### Calculated minimum direct gap and maximum zone-centre phonon frequency without LO shift for crystals that contain carbon

Here we have 7 crystals that contain carbon, and the table gives their minimum direct gap and maximum zone-centre phonon frequency without LO shift as we calculate them with HSE06+D3 in VASP.

| crystal | minimum direct gap (eV) | max. phonon at Γ, no LO shift (cm⁻¹) |
|---|---|---|
| AuCN (P6mm) | 2.9 | 2362 |
| CuCN (P6mm) | 3.5 | 2340 |
| AgCN (P6mm) | 4.2 | 2346 |
| CO2 (P4_2/mnm) | 8.7 | 2431 |
| CS2 (P4_2/mnm) | 4.1 | 1553 |
| CO2 (R-3c) | 8.5 | 2469 |
| H3CF (P2_1/c) | 9.0 | 3186 |

If we compare any two crystals, the one with the higher maximum zone-centre phonon frequency without LO shift most often has the larger minimum direct gap as well. Take AuCN and CS2. The maximum zone-centre phonon frequency without LO shift of AuCN is higher, 2362 cm⁻¹ against 1553 cm⁻¹, but its minimum direct gap, 2.9 eV, is smaller than that of CS2, 4.1 eV.